Here we have calculated the formation energy, lattice parameter a and density for 9 crystals of space group Pm-3m that contain selenium, using AM05 as the method and VASP as the program, and collected the results in a table. The mean atomic mass in the table is not a result of the calculations. It follows directly from the chemical formula.

| crystal | formation energy (eV/atom) | mean atomic mass (u) | a (Å) | density (g/cm³) |
|---|---|---|---|---|
| Al3InSe4 | -0.3511 | 64.0 | 5.524 | 5.04 |
| Ge4Se3S | -0.2110 | 69.9 | 5.519 | 5.53 |
| Sn4Se3S | -0.4163 | 93.0 | 5.910 | 5.98 |
| AlIn3Se4 | -0.3696 | 85.9 | 5.740 | 6.04 |
| Sn3PbSe4 | -0.4432 | 109.9 | 6.001 | 6.76 |
| Cd4Se3S | -0.4437 | 89.8 | 5.595 | 6.81 |
| SnPb3Se4 | -0.4971 | 132.0 | 6.088 | 7.77 |
| Pb4Se3S | -0.5288 | 137.2 | 6.068 | 8.16 |
| Hg4Se3S | -0.0515 | 133.9 | 5.639 | 9.92 |

Reading down the column, we find that the lattice parameter a is largest for SnPb3Se4, at 6.088 Å, and smallest for Ge4Se3S, at 5.519 Å. As a rule of thumb for this table, a higher mean atomic mass mostly comes with a larger lattice parameter a, even if not every pair of crystals follows it. The comparison of Hg4Se3S with Sn4Se3S goes against the trend. Although Hg4Se3S has the higher mean atomic mass of the two, 133.9 u rather than 93.0 u, its lattice parameter a is smaller: 5.639 Å against 5.910 Å. If we separate the crystals that contain lead from the others, we find a mean lattice parameter a of 6.052 Å for these 3 and 5.655 Å for the remaining ones.